## Crystals that contain indium compared by mean nearest-neighbour distance and density

The values in the following table, the mean nearest-neighbour distance and density of 8 crystals that contain indium, were obtained from PET-OMat-S calculations in UPET. The column with the mean atomic mass comes from the formula of each crystal, not from the calculations.

| crystal | structure | mean atomic mass (u) | mean nearest-neighbour distance (Å) | density (g/cm³) |
|---|---|---|---|---|
| Al2In3Sb5 | I-4m2 | 100.72 | 2.789 | 4.939 |
| AlInAsN | R3m | 57.68 | 2.163 | 5.037 |
| In5Cu3Sn3Sb | Amm2 | 103.55 | 2.766 | 6.953 |
| Al2InSb2As | P3m1 | 81.20 | 2.621 | 4.500 |
| CaIn2 | P6_3/mmc | 89.91 | 3.075 | 5.367 |
| NbInNi2 | P4/mmm | 81.28 | 2.668 | 8.732 |
| Sc8AlInN10 | P4/m | 32.08 | 2.194 | 4.659 |
| Ga3In2N5 | R3m | 50.88 | 2.015 | 6.275 |

At 3.075 Å, the mean nearest-neighbour distance of CaIn2 is the largest in the table. At the other end stands Ga3In2N5, whose mean nearest-neighbour distance of 2.015 Å is the smallest. On the whole, the mean atomic mass is higher where the mean nearest-neighbour distance is larger, although the rule is not strict. One exception is CaIn2, which has a larger mean nearest-neighbour distance than In5Cu3Sn3Sb (3.075 Å against 2.766 Å) but a lower mean atomic mass (89.91 u against 103.55 u).